### Volume per atom, net spin moment per atom and density of crystals of space group R-3m that contain cobalt

Below are PBE values of volume per atom, net spin moment per atom and density for 10 crystals of space group R-3m that contain cobalt, obtained with VASP 6.6.1.

```
crystal,volume per atom (Å³),net moment per atom (μB),density (g/cm³)
CoMo3,14.714,0.00,9.784
Nb2Co3Ag,14.267,0.79,9.127
Zr2FeCo3,13.922,0.50,8.252
Co3Rh,11.952,1.44,9.715
Fe4Co,11.554,2.36,8.115
FeCo,11.348,2.07,8.398
Co3Ni3Cu2,11.247,0.83,8.858
MnCoO2,10.123,0.50,5.982
Co7AgO8,9.758,0.03,6.896
CoO,9.218,0.00,6.749
```

Where the volume per atom is larger, the density is usually higher too. An exception is Zr2FeCo3: its volume per atom is larger than that of Co3Ni3Cu2 (13.922 Å³ against 11.247 Å³), yet its density is lower (8.252 g/cm³ against 8.858 g/cm³). Density equals mean atomic mass divided by volume per atom. For u and Å³, the factor 1.6605 converts the result to g/cm³. Extremes of volume per atom: CoMo3 at 14.714 Å³ and CoO at 9.218 Å³. As PBE usually overestimates volumes slightly, the densities are likely slightly too low.